Here we look at 9 films that contain vanadium. For each one, the ionisation energy and minimum direct gap were computed with PBEsol, using Quantum ESPRESSO, and the results are collected in the table.

```
crystal        crystal structure    film  ionisation energy (eV)  minimum direct gap (eV)
YVO4(100)               I4_1/amd   7.1 Å                   7.359                      3.3
BiVO4(001)                I4_1/a   5.8 Å                   7.289                      2.7
LaYV2O8(100)               I-4m2   7.3 Å                   7.184                      3.3
NaVO3(001)                  C2/c  11.1 Å                   6.864                      3.0
VBS4(100)                    I-4   5.1 Å                   5.881                      0.4
Na3VO4(100)                I-42m  10.0 Å                   5.319                      2.8
VInC2(10-10)              P6_3mc   5.9 Å                   4.905                      0.5
VZn2BAs4(100)                I-4   5.3 Å                   4.816                      0.4
VGaS4(110)                  Cmcm  16.9 Å                   4.439                      0.6
```

There is a tendency here, though not a strict law. A higher ionisation energy generally goes with a larger minimum direct gap. VBS4(100) and VGaS4(110) run against this tendency. VBS4(100) has the higher ionisation energy of the two (5.881 eV and 4.439 eV), while its minimum direct gap is smaller (0.4 eV and 0.6 eV).

The same kind of deviation appears for BiVO4(001) and NaVO3(001). Although BiVO4(001) has the higher ionisation energy of the two (7.289 eV versus 6.864 eV), its minimum direct gap is smaller: 2.7 eV for BiVO4(001) and 3.0 eV for NaVO3(001). Start by finding the ends of the range. YVO4(100) has the highest ionisation energy in the table, 7.359 eV, and VGaS4(110) has the lowest ionisation energy, 4.439 eV.